Computed surface energy and mean nearest-neighbour distance of selected films that contain nickel

This table lists the surface energy and mean nearest-neighbour distance of 10 films that contain nickel, calculated with EAM in LAMMPS.

| crystal | crystal structure | film | surface energy (J/m²) | mean nearest-neighbour distance (Å) |
|---|---|---|---|---|
| NiMo(001) | P4/nmm | 10.9 Å | 2.7 | 2.55 |
| NiPdPt2(110) | Pmmm | 8.9 Å | 2.1 | 2.61 |
| FeNi(100) | P4/nmm | 4.9 Å | 2.0 | 2.41 |
| Ni4Pd(100) | C2/m | 10.8 Å | 1.8 | 2.47 |
| CoNiCu2(100) | I-4m2 | 3.5 Å | 1.8 | 2.49 |
| Fe2CoNi(001) | Cmcm | 8.1 Å | 1.7 | 2.44 |
| Fe3Ni2(010) | Fmmm | 5.6 Å | 1.6 | 2.43 |
| Ni3Mo(100) | Pmmn | 6.4 Å | 1.6 | 2.40 |
| NiCu2Ag(100) | I-4m2 | 7.4 Å | 1.3 | 2.57 |
| NiAg3(111) | Cu3Au type | 6.9 Å | 1.0 | 2.74 |

Within the table, the mean nearest-neighbour distance is largest for NiAg3(111), at 2.74 Å, and smallest for Ni3Mo(100), at 2.40 Å. In this table, the mean nearest-neighbour distance and the surface energy show no clear relation.